Density of states near the Fermi level and work function in films with (101) faces

The table lists the density of states near the Fermi level and work function of 16 films with (101) faces, calculated with PBE in GPAW.

```
crystal        crystal structure                    film  DOS within 0.2 eV of the Fermi level (states/eV per atom)  work function (eV)
Al2Cu(101)                I4/mcm                   5.7 Å                                                       0.33                 4.4
NaBi(101)                 P4/mmm                  14.1 Å                                                       0.38                 3.4
TlCu2Te2(101)             I4/mmm                   7.8 Å                                                       0.42                 5.0
In(101)                   I4/mmm                  16.6 Å                                                       0.51                 3.8
Sn(101)                 I4_1/amd                  17.0 Å                                                       0.53                 4.0
TiSb2(101)                I4/mcm                  11.0 Å                                                       0.65                 4.2
RhPb2(101)                I4/mcm                  11.2 Å                                                       0.67                 4.0
HfNbO4(101)               P4/mmm                   5.8 Å                                                       0.72                 3.7
BaNi2P2(101)              I4/mmm                   7.5 Å                                                       0.76                 4.0
CoSn2(101)                I4/mcm                  10.4 Å                                                       0.80                 4.3
Zr4CuHg(101)              P4/mmm                   9.3 Å                                                       1.04                 3.3
CoPt(101)                 P4/mmm                   8.7 Å                                                       1.19                 5.2
AlNiRu2(101)                   –  8 Å, Al at the surface                                                       1.23                 4.7
Zr2Zn(101)                I4/mmm                   6.3 Å                                                       1.29                 3.5
NiCuRu2(101)                   –  8 Å, Cu at the surface                                                       1.31                 5.0
NiAgRu2(101)                   –  8 Å, Ag at the surface                                                       1.38                 4.5
```

With 5.2 eV, CoPt(101) shows the largest work function of the crystals listed, whereas Zr4CuHg(101) shows the smallest work function, 3.3 eV. In this set, work function and density of states near the Fermi level do not appear to be related in any clear way. The 3 crystals that contain ruthenium have a mean work function of 4.7 eV, the others one of 4.1 eV.